### Results for films that contain cadmium: surface energy, ionisation energy, minimum direct gap and mean nearest-neighbour distance

Here you find 17 films that contain cadmium, each with its surface energy, ionisation energy, minimum direct gap and mean nearest-neighbour distance. These numbers come from PBE calculations run in VASP 6.6.1.

| crystal | crystal structure | film | surface energy (J/m²) | ionisation energy (eV) | minimum direct gap (eV) | mean nearest-neighbour distance (Å) |
|---|---|---|---|---|---|---|
| Ba3Cd2Sb4(010) | C2/m | 4.9 Å | 0.5 | 3.3 | 0.7 | 3.04 |
| BaCd2P2(10-11) | P-3m1 | 10.3 Å | 0.4 | 3.7 | 1.0 | 2.76 |
| CdTe(10-10) | P3_221 | 13.3 Å | 0.3 | 4.6 | 1.1 | 2.77 |
| Mg3CdO4(010) | C2/m | 7.7 Å | 1.7 | 4.6 | 0.8 | 2.08 |
| CdPb3S4(11-20) | R-3m | 10.4 Å | 0.3 | 4.8 | 0.8 | 2.68 |
| Cd2SeS(11-20) | R-3m | 7.9 Å | 0.4 | 5.2 | 0.3 | 2.60 |
| MgZn2CdTe4(010) | Cm | 9.0 Å | 0.2 | 5.4 | 1.8 | 2.68 |
| Zn3Cd2Te3Se2(11-20) | R3m | 6.6 Å | 0.2 | 5.4 | 1.6 | 2.58 |
| Cd3TeSeS(11-20) | P3m1 | 8.8 Å | 0.2 | 5.6 | 1.3 | 2.61 |
| Zn2Cd3TeSe4(010) | Cm | 4.3 Å | 0.2 | 5.7 | 2.0 | 2.51 |
| ZnCd2SeS2(010) | Imm2 | 8.3 Å | 0.3 | 5.8 | 1.5 | 2.45 |
| Mg2BeCd2Te5(11-20) | R3m | 4.5 Å | 0.2 | 5.8 | 2.5 | 2.65 |
| ZnCdSeS(11-20) | R3m | 8.2 Å | 0.2 | 5.9 | 1.7 | 2.41 |
| Cd5SeS4(11-20) | R3m | 4.2 Å | 0.3 | 6.0 | 2.1 | 2.50 |
| Zn3Cd2TeS4(11-20) | R3m | 4.1 Å | 0.1 | 6.0 | 2.5 | 2.35 |
| Zn3Cd2S5(11-20) | R3m | 6.0 Å | 0.3 | 6.1 | 2.2 | 2.36 |
| CdSO4(100) | Pmn2_1 | 9.9 Å | 0.3 | 7.6 | 3.0 | 1.62 |

- Crystals with a higher ionisation energy mostly have a larger minimum direct gap as well.
- This does not hold for Cd2SeS(11-20) and BaCd2P2(10-11). The ionisation energy of Cd2SeS(11-20) is higher (5.2 eV against 3.7 eV), but its minimum direct gap of 0.3 eV is smaller than the 1.0 eV of BaCd2P2(10-11).
- The ionisation energy is highest for CdSO4(100) (7.6 eV) and lowest for Ba3Cd2Sb4(010) (3.3 eV).